Results for crystals that contain bromine, minimum direct gap and minimum optical phonon frequency

The table lists the minimum direct gap and minimum optical phonon frequency of 10 crystals that contain bromine. All values were calculated with PBEsol in VASP.

```
crystal	structure	minimum direct gap (eV)	min. optical phonon at Γ (cm⁻¹)
Li5BrCl4	Immm	5.513	82.32
AcBr3	P6_3/m	3.971	57.61
KAs4BrO6	P6/mmm	3.179	26.32
Rb2IBr	P4/mmm	3.913	25.91
RbCdBr3	cubic perovskite	1.222	23.59
Tl2SnBr6	Fm-3m	0.876	-33.94
CsInBrCl	P4mm	2.747	-34.83
CsAu2Br3	Cmcm	1.427	-41.89
K3LaBr6	Fm-3m	3.766	-55.55
LiCuBrF	P3m1	0.781	-75.25
```

Of all entries, the minimum optical phonon frequency of Li5BrCl4 is highest (82.32 cm⁻¹). That of LiCuBrF is lowest (-75.25 cm⁻¹). On the whole, the minimum direct gap is larger in crystals whose minimum optical phonon frequency is higher. The trend is not without exceptions. RbCdBr3 is an exception. Its minimum optical phonon frequency is higher than that of K3LaBr6 (23.59 cm⁻¹ against -55.55 cm⁻¹). Yet its minimum direct gap, 1.222 eV, is smaller than that of K3LaBr6, 3.766 eV.

In the table, imaginary phonon frequencies are given as negative numbers. A negative entry indicates that the structure is not stable in this form.